## Calculated layer spacing and ionisation energy of sheets that contain chlorine

The following table holds calculated layer spacing and ionisation energy for 6 sheets that contain chlorine. The calculations used r2SCAN+rVV10 and were run in the unnamed plane-wave code.

\begin{tabular}{lrrr}
\hline
crystal & form & layer spacing (Å) & ionisation energy (eV) \\
\hline
CrCl3 & 2 layers & 5.769 & 7.37 \\
Sc2CCl2 & 2 layers & 8.875 & 6.15 \\
CoCl2 & 5 layers & 5.713 & 6.87 \\
MnCl3 & 2 layers & 5.833 & 6.98 \\
LiBiBr2Cl2 & 3 layers & 4.968 & 7.01 \\
CrClO & 3 layers & 7.704 & 6.39 \\
\hline
\end{tabular}

- On the whole, a higher ionisation energy goes with a smaller layer spacing.
- The tendency does not hold for CrCl3 and CoCl2. Although CrCl3 has a higher ionisation energy (7.37 eV, compared with 6.87 eV), its layer spacing is larger: 5.769 Å against 5.713 Å.
- The largest layer spacing in the table belongs to Sc2CCl2, the smallest layer spacing to LiBiBr2Cl2.